The table lists 11 crystals that contain oxygen with their effective electron mass and minimum direct gap, calculated with PBE+D3(BJ) in GPAW.

```
crystal             electron mass (mₑ)  minimum direct gap (eV)
Cu2BiSbO4 (P2_1/m)               0.849                    0.575
SnTeSeO8 (P3m1)                  0.354                    1.097
MgCdSn2O4 (Pm)                   0.421                    1.181
ZnSnO2 (I4mm)                    0.241                    1.269
Ag2SO4 (Fddd)                    0.462                    1.419
SI2O6 (C2/c)                     0.843                    2.010
MgSn3O4 (Amm2)                   0.313                    2.036
TeO2 (Pbca)                      0.501                    2.071
ZrPbBr2O2 (P4mm)                 1.197                    2.174
CaCdH4O4 (P2/m)                  0.408                    2.793
TaNbH2O6 (R3)                    0.781                    2.877
```

No clear relation between the minimum direct gap and the effective electron mass is seen in this table. The largest effective electron mass in the table is found for ZrPbBr2O2 (1.197 mₑ), the smallest for ZnSnO2 (0.241 mₑ). Mean effective electron mass: 0.332 mₑ for the 4 crystals that contain tin, 0.720 mₑ for all others.